The table below lists the density of states near the Fermi level, change in volume per atom and distance to the site's neighbours of 14 point defects in crystals that contain copper, all calculated with r2SCAN in the unnamed plane-wave code.

| crystal | crystal structure | defect | DOS within 0.4 eV of the Fermi level (states/eV per atom) | change in volume (%) | mean distance to neighbours (Å) |
|---|---|---|---|---|---|
| CuAsS | Pnma | 25% P | 0.1 | -2.462 | 2.303 |
| La2CuO4 | I4/mmm | P-doped, cell of 35 atoms | 0.1 | 3.698 | 2.232 |
| CaCuO2 | P4/mmm | Ga-doped, cell of 32 atoms | 0.1 | 0.878 | 1.893 |
| SrCu4As2 | R-3m | 12.5% S | 0.2 | -0.618 | 2.419 |
| CoCuSi4 | R-3m | Ag-doped, cell of 24 atoms | 0.3 | 3.307 | 2.526 |
| AlCu3 | P2_1/m | 12.5% Zn | 0.3 | -0.335 | 2.610 |
| BaCu4As2 | R-3m | Si-doped, cell of 28 atoms | 0.3 | -0.233 | 2.477 |
| Sr2Cu6P5 | I4/mmm | Cl-doped, cell of 26 atoms | 0.3 | 6.506 | 2.819 |
| CuSn | NiAs type | Al-doped, cell of 32 atoms | 0.3 | -1.291 | 2.619 |
| Al2Cu | I4/mcm | 12.5% Ir | 0.3 | 1.169 | 2.549 |
| Cu3AsSe4 | I-42m | Mo-doped, cell of 32 atoms | 0.3 | -0.003 | 2.378 |
| Cu3AsS4 | I-42m | Br-doped, cell of 32 atoms | 0.3 | 2.144 | 2.624 |
| NiCuPd4Sn2 | Pmmm | Zn-doped, cell of 32 atoms | 0.4 | 1.156 | 2.759 |
| Hf2Cu | I4/mmm | Pt-doped, −0.8% biaxial strain in the (001) plane, cell of 27 atoms | 0.5 | 0.378 | 2.927 |

Crystals with a larger distance to the site's neighbours tend to have a higher density of states near the Fermi level as well. Not every pair follows this pattern. Although SrCu4As2 with 12.5% S has a larger distance to the site's neighbours than Mo-doped Cu3AsSe4, 2.419 Å versus 2.378 Å, its density of states near the Fermi level of 0.2 states/eV per atom is lower than that of Mo-doped Cu3AsSe4, which is 0.3 states/eV per atom. The distance to the site's neighbours ranges from 1.893 Å for Ga-doped CaCuO2 to 2.927 Å for Pt-doped Hf2Cu.